Values of maximum gap near the Fermi level and maximum atomic spin moment for point defects in crystals that contain oxygen

The table below lists the maximum gap near the Fermi level and maximum atomic spin moment of 16 point defects in crystals that contain oxygen, calculated with LDA in CP2K. For the relaxation of the structures, which was done first, PBEsol was used.

\begin{tabular}{lrrrr}
\hline
crystal & crystal structure & defect & max. gap near the Fermi level (eV) & max. spin moment of an atom (μB) \\
\hline
CdSO4 & Pmn2\_1 & N-doped, cell of 24 atoms & 2.013 & 0.81 \\
SnSiO4 & C222\_1 & 12.5\% Cl & 1.573 & 0.59 \\
SiGeO4 & Pmn2\_1 & 12.5\% N & 1.479 & 0.89 \\
Al3InO6 & R3 & In vacancy, cell of 39 atoms & 3.543 & 0.51 \\
Al3GaO6 & R3 & Pb-doped, cell of 40 atoms & 2.040 & 0.50 \\
MgV2O6 & C2/m & O vacancy (2-fold site), cell of 26 atoms & 1.895 & 1.79 \\
MgZnCd2O4 & P3m1 & Zn vacancy, cell of 31 atoms & 0.382 & 0.00 \\
Ti3GeO8 & C222 & 12.5\% N & 1.290 & 0.72 \\
ZrTiO4 & Cm & 16.7\% V & 1.765 & 0.91 \\
MgZnGa4O8 & F-43m & Zn-on-Ga antisite, cell of 28 atoms & 2.142 & 0.15 \\
TiGeO3 & – & 25\% Sb, sheet & 1.653 & 0.33 \\
FePO3 & R3m & Fe vacancy, cell of 39 atoms & 0.361 & 3.91 \\
AlAgO2 & P6\_3/mmc & Cd-doped, cell of 32 atoms & 1.147 & 0.12 \\
ZnSiO3 & Imm2 & N-doped, cell of 30 atoms & 1.720 & 0.74 \\
MgZnO2 & R-3m & Zn vacancy, −1.5\% biaxial strain in the (0001) plane, cell of 27 atoms & 2.881 & 0.16 \\
AlPO4 & I-4 & P vacancy, −1\% biaxial strain in the (001) plane, cell of 47 atoms & 3.161 & 1.21 \\
\hline
\end{tabular}

No clear relation between the maximum gap near the Fermi level and the maximum atomic spin moment is apparent in this table. Taken as a group, the 4 crystals that contain aluminium average 2.473 eV in maximum gap near the Fermi level. The others average 1.596 eV.